**Maximum zone-centre phonon frequency without LO shift, shear modulus and minimum optical phonon frequency of crystals that contain tantalum**

The following table covers 12 crystals that contain tantalum. Their maximum zone-centre phonon frequency without LO shift, shear modulus and minimum optical phonon frequency are not measured values but results of MACE-MPA-0+D3(BJ) calculations that I carried out with MACE. The column of mean atomic masses is derived from the formulas alone.

| crystal | max. phonon at Γ, no LO shift (cm⁻¹) | shear modulus (GPa) | min. optical phonon at Γ (cm⁻¹) | mean atomic mass (u) |
|---|---|---|---|---|
| LaMg2TaO6 (C2/m) | 778.9 | 45.52 | -122.2 | 46.4 |
| YTaO4 (P2_1) | 777.4 | 79.64 | 99.5 | 55.6 |
| Sr2TaBiO6 (C2/m) | 721.0 | 46.39 | 30.0 | 66.1 |
| TaSbO5 (Pmmm) | 912.3 | 69.28 | -65.1 | 54.7 |
| Cs3TaNb2O9 (P4mm) | 835.2 | 18.41 | 34.3 | 60.6 |
| TaNb2P3 (Cm) | 345.7 | 130.51 | 100.4 | 76.6 |
| Li3TaNb2O9 (Cm) | 903.6 | 26.73 | 26.6 | 35.4 |
| YTaO4 (C2/m) | 820.8 | 38.36 | 40.5 | 55.6 |
| TaNbP2 (Imm2) | 336.3 | 134.47 | 131.5 | 84.0 |
| Ta2Te2S9 (Fdd2) | 358.4 | 9.79 | 20.0 | 69.7 |
| NaTaO3 (P4/mbm) | 913.6 | 107.66 | 53.7 | 50.4 |
| ScTiTaO6 (P4_2nm) | 827.8 | 95.20 | 38.9 | 41.1 |

The minimum optical phonon frequency ranges from -122.2 cm⁻¹ for LaMg2TaO6 to 131.5 cm⁻¹ for TaNbP2. The table shows a general trend of higher minimum optical phonon frequencies in crystals with higher shear moduli. Compared with Cs3TaNb2O9, TaSbO5 has a higher shear modulus, 69.28 GPa against 18.41 GPa. Its minimum optical phonon frequency, however, is lower: -65.1 cm⁻¹ for TaSbO5 and 34.3 cm⁻¹ for Cs3TaNb2O9. LaMg2TaO6 and Li3TaNb2O9 also depart from the tendency. Although the shear modulus of LaMg2TaO6 is higher, at 45.52 GPa compared with 26.73 GPa for Li3TaNb2O9, its minimum optical phonon frequency (-122.2 cm⁻¹) is lower than that of Li3TaNb2O9 (26.6 cm⁻¹).

Negative entries in this table of phonon frequencies denote imaginary frequencies, and they show that the structure is not stable as given.